# Computed band gap, electron affinity and ionisation energy of films with (11-20) faces that contain tin

For 7 films with (11-20) faces that contain tin, the band gap, electron affinity and ionisation energy were calculated with r2SCAN in VASP and collected in the table below. Relaxed structures were taken from prior PBEsol calculations.

| crystal | crystal structure | film | band gap (eV) | electron affinity (eV) | ionisation energy (eV) |
|---|---|---|---|---|---|
| SiSn(11-20) | P3m1 | 4.2 Å, H-capped | 2.22 | 2.91 | 5.13 |
| SiGe2Sn(11-20) | R3m | 4.1 Å, H-capped | 2.18 | 2.94 | 5.12 |
| Si2GeSn(11-20) | R3m | 6.1 Å, H-capped | 1.66 | 3.24 | 4.90 |
| Si3Ge2Sn(11-20) | P3m1 | 8.1 Å, H-capped | 1.41 | 3.30 | 4.71 |
| Ge4SnTe2S3(11-20) | R3m | 4.0 Å | 1.26 | 3.85 | 5.11 |
| SnPbSe2(11-20) | R-3m | 8.5 Å | 1.01 | 3.64 | 4.66 |
| Sn2TeSe(11-20) | R-3m | 8.7 Å | 0.73 | 3.90 | 4.63 |

A larger electron affinity tended to go with a smaller band gap in this table. An example that did not follow was Ge4SnTe2S3(11-20) against SnPbSe2(11-20). The electron affinity was 3.85 eV for Ge4SnTe2S3(11-20) and 3.64 eV for SnPbSe2(11-20), yet the band gap of Ge4SnTe2S3(11-20) (1.26 eV) was larger than that of SnPbSe2(11-20) (1.01 eV).